## Crystals of space group P-3m1: mean nearest-neighbour distance, formation energy and density

This table covers 8 crystals of space group P-3m1. It shows mean nearest-neighbour distance, formation energy and density. These were computed with MACE-MPA-0, using MACE 0.3.16.

| crystal | mean nearest-neighbour distance (Å) | formation energy (eV/atom) | density (g/cm³) |
|---|---|---|---|
| HgPt2Se3 | 2.555 | -0.3510 | 10.15 |
| Co2Ru3 | 2.418 | 0.5488 | 10.13 |
| Ta3Cu2 | 2.590 | 0.4484 | 13.45 |
| Ti2CN | 2.140 | -1.2578 | 5.14 |
| KBa2Nb3O9 | 2.224 | -2.8317 | 5.82 |
| Lu2O3 | 2.216 | -3.7744 | 10.41 |
| GaIn2N3 | 2.258 | 0.1911 | 7.96 |
| Ti3NO2 | 2.116 | -2.3133 | 5.35 |

Sort the crystals by density. The mean nearest-neighbour distance then mostly rises along the list. So a higher density tends to go with a larger mean nearest-neighbour distance. Lu2O3 and Co2Ru3 are one exception. The density of Lu2O3 is higher (10.41 g/cm³ against 10.13 g/cm³). But its mean nearest-neighbour distance is smaller (2.216 Å against 2.418 Å). Ta3Cu2 has the largest mean nearest-neighbour distance, at 2.590 Å. Ti3NO2 has the smallest, at 2.116 Å.